# Maximum atomic spin moment and volume per atom for crystals that contain boron

Each row is one of 13 crystals that contain boron. The columns hold maximum atomic spin moment and volume per atom. The values come from PBE calculations run in VASP.

\begin{tabular}{lrr}
\hline
crystal & max. spin moment of an atom (μB) & volume per atom (Å³) \\
\hline
Ta3Ni3B (Fd-3m) & 0.0 & 13.4 \\
LaCo4B (P6/mmm) & 1.6 & 13.0 \\
Ni3W2B5 (Imm2) & 0.0 & 9.8 \\
Cr21Mo2B6 (Fm-3m) & 0.8 & 10.8 \\
Sc2MnRh5B2 (P4/mbm) & 3.6 & 13.4 \\
Hf2Ni21B6 (Fm-3m) & 0.0 & 10.2 \\
V7Ni6B8 (P6/m) & 0.0 & 9.4 \\
Fe2NiB (Pnma) & 2.1 & 9.7 \\
Mg3Mn20B6 (Fm-3m) & 1.5 & 10.6 \\
Nb7Ni6B8 (P6/m) & 0.0 & 11.0 \\
Sc3Co5B2 (P4/mbm) & 0.0 & 12.0 \\
FeCuB (Fdd2) & 0.7 & 10.0 \\
NiCuB (Fdd2) & 0.0 & 10.0 \\
\hline
\end{tabular}

Ni3W2B5 and Fe2NiB are close in volume per atom (9.8 Å³ and 9.7 Å³). They are far apart in maximum atomic spin moment (0.0 μB and 2.1 μB). Sorting by volume per atom gives no clear order in maximum atomic spin moment.